The following table gives the volume per atom and elastic constant C13 of 10 crystals of space group I4/mmm, as calculated with PET-OMAD-S in UPET 0.3.1.

| crystal | volume per atom (Å³) | C13 (GPa) |
|---|---|---|
| Na | 36.2 | 7.75 |
| In | 25.8 | 38.15 |
| W2Ge | 15.1 | 206.20 |
| ScCu2 | 14.5 | 80.95 |
| CaFe2As2 | 15.8 | 59.01 |
| Ca4As2O | 22.1 | 28.39 |
| Ca4Bi2O | 25.7 | 22.71 |
| Y3InN4 | 13.9 | 91.73 |
| Ca4Sb2O | 24.8 | 25.61 |
| K3BrCl2 | 32.1 | 5.87 |

The elastic constant C13 was highest for W2Ge, at 206.20 GPa, and lowest for K3BrCl2, at 5.87 GPa. A tendency was apparent for the volume per atom to be smaller in crystals whose elastic constant C13 was higher. An exception to this tendency was In: its elastic constant C13 was higher than that of Ca4Sb2O (38.15 GPa against 25.61 GPa), yet its volume per atom was larger (25.8 Å³ against 24.8 Å³). The elastic constant C13 decreased steadily down the group in the series Ca4As2O 28.39 GPa, Ca4Sb2O 25.61 GPa, Ca4Bi2O 22.71 GPa.